Set: 6 crystals that contain nitrogen. Quantities: elastic constant C13, shear modulus and band gap. Source: WC calculations in SIESTA. Mean atomic mass comes from the formula, not from the calculations.

```
crystal           C13 (GPa)  shear modulus (GPa)  mean atomic mass (u)  band gap (eV)
CaMg2N2 (P-3m1)        51.4                 75.2                  23.3            2.0
ScInN2 (P4/mmm)       122.6                120.1                  46.9            0.5
Sc2GaN3 (I4/mmm)      131.9                144.7                  33.6            0.3
YScN2 (P4/mmm)         88.8                138.8                  40.5            0.0
HfN (WC type)          93.7                145.0                  96.2            0.0
Cd3BN3 (P4/mmm)        75.7                 34.9                  55.7            0.0
```

Top of the range in shear modulus: HfN, 145.0 GPa. Bottom: Cd3BN3, 34.9 GPa. A higher elastic constant C13 usually goes with a higher shear modulus in this table. Not all pairs follow the trend. ScInN2 has a higher elastic constant C13 than YScN2 (122.6 GPa vs. 88.8 GPa). Its shear modulus is lower, though: 120.1 GPa vs. 138.8 GPa.